This table gives 15 crystals that contain tantalum with their band gaps, calculated in VASP 6.6.1 with PBEsol0. Before these runs, each structure was relaxed with PBE. The mean atomic mass is fixed by the formula and is not a result of the runs. These calculations do not show whether all of these crystals can be made. Some exist only on paper.

| crystal | structure | band gap (eV) | mean atomic mass (u) |
|---|---|---|---|
| Li2TaNbSe6 | R3 | 1.437 | 76.16 |
| Li2TaNbS6 | R3 | 2.075 | 48.01 |
| Mg2ScTaO6 | Fm-3m | 3.049 | 37.05 |
| TaSbO5 | Pm | 3.346 | 54.67 |
| TaVO5 | Cm | 3.787 | 44.56 |
| Ta3VO10 | Amm2 | 3.911 | 53.84 |
| TaNbO5 | Cm | 4.363 | 50.55 |
| ScTaPb2O6 | Fm-3m | 4.693 | 73.63 |
| Ta3NbO10 | Amm2 | 4.748 | 56.84 |
| Ta3SbO10 | Amm2 | 5.204 | 58.90 |
| Y6TaNbO14 | C2/m | 5.241 | 46.88 |
| Li2TaNbO6 | R3 | 5.662 | 38.37 |
| Y3TaO7 | Cmcm | 5.689 | 50.88 |
| Sc2TaNbO8 | P2 | 5.924 | 40.98 |
| ScTaO4 | P2/c | 6.340 | 48.32 |

Band gap spans from 1.437 eV for Li2TaNbSe6 to 6.340 eV for ScTaO4. Sorting by band gap gives no clear trend in mean atomic mass. With band gap at 4.693 eV for ScTaPb2O6 and 4.748 eV for Ta3NbO10, mean atomic mass still separates them: 73.63 u and 56.84 u.